This table gathers calculated melting point and elastic constant C12 for 7 elemental crystals. The calculations were done in VASP 6.6.1 with PBEsol. A machine-learned potential gave a first melting point, which was then corrected to PBEsol.

```
crystal  structure  melting point (K)  C12 (GPa)
Zn             hcp                674       62.5
Si        I4_1/amd                792      113.2
Ag             fcc               1193      106.1
Cu             fcc               1414      145.5
Pd             fcc               1774      185.4
Ir             fcc               2579      262.4
Mo             bcc               2788      174.1
```

Mo has the highest melting point here, 2788 K, while Zn has the lowest melting point, 674 K. On the whole, the melting point goes up with the elastic constant C12: where the elastic constant C12 is higher, the melting point tends to be higher too. Si and Ag go against this. Although Si has the higher elastic constant C12 of the two, 113.2 GPa against 106.1 GPa, its melting point is lower, 792 K against 1193 K.